This entry collects the electron affinity and band gap of 6 films that contain arsenic. All values come from PBE+D3(BJ) calculations run in SIESTA. Atomic positions and cells were taken from a prior relaxation with r2SCAN.

```
crystal	crystal structure	film	electron affinity (eV)	band gap (eV)
CaAgAs(11-20)	P6_3/mmc	4.4 Å	3.06	0.67
In3AsP2(11-20)	P3m1	8.5 Å	3.70	1.30
Al2AsP(11-20)	R3m	7.9 Å	4.07	1.31
In5Sb2AsP2(010)	Cm	6.5 Å	4.28	0.49
Ga6Sb2AsP3(100)	C2	6.1 Å	4.53	0.51
GaAlAs2(11-20)	R3m	6.1 Å	4.74	0.36
```

- On the whole, the band gap runs against the electron affinity. Where the electron affinity is larger, the band gap is usually smaller.
- Not every pair follows it, however. For Al2AsP(11-20) the electron affinity is 4.07 eV and for CaAgAs(11-20) it is 3.06 eV, so Al2AsP(11-20) has the larger electron affinity, but its band gap of 1.31 eV is larger than the 0.67 eV found for CaAgAs(11-20).
- No crystal here exceeds GaAlAs2(11-20) in electron affinity, and none falls below CaAgAs(11-20), whose value of 3.06 eV compares with 4.74 eV for GaAlAs2(11-20).